Films that contain titanium, with calculated mean nearest-neighbour distance, surface energy and work function

For 9 films that contain titanium we calculated the mean nearest-neighbour distance, surface energy and work function with r2SCAN, using the unnamed plane-wave code, and collected the results in the table below.

| crystal | crystal structure | film | mean nearest-neighbour distance (Å) | surface energy (J/m²) | work function (eV) |
|---|---|---|---|---|---|
| Ti5AlSb2(101) | I4/mcm | 6.9 Å | 2.7205 | 1.705 | 3.790 |
| TiAl(010) | C2/m | 7.3 Å | 2.6852 | 2.032 | 3.446 |
| Ti2Pd(101) | I4/mmm | 5.9 Å | 2.6783 | 2.202 | 3.487 |
| TiSi2(010) | Immm | 15.4 Å | 2.6092 | 1.926 | 4.361 |
| Ti2SiC(010) | Pmc2_1 | 4.7 Å | 2.1851 | 2.247 | 4.448 |
| TiTaNb2C4(110) | P4mm | 4.4 Å | 2.1308 | 1.798 | 3.346 |
| Ti6CN5(001) | Cmmm | 19.2 Å | 2.0887 | 1.373 | 2.801 |
| TiNbO4(100) | Cmmm | 13.2 Å | 1.9091 | 0.776 | 4.722 |
| TiWO4(100) | I-4m2 | 3.9 Å | 1.8425 | 0.891 | 3.983 |

In this table the work function and the mean nearest-neighbour distance show no clear relation. The largest work function here is that of TiNbO4(100), 4.722 eV, and the smallest is that of Ti6CN5(001), 2.801 eV.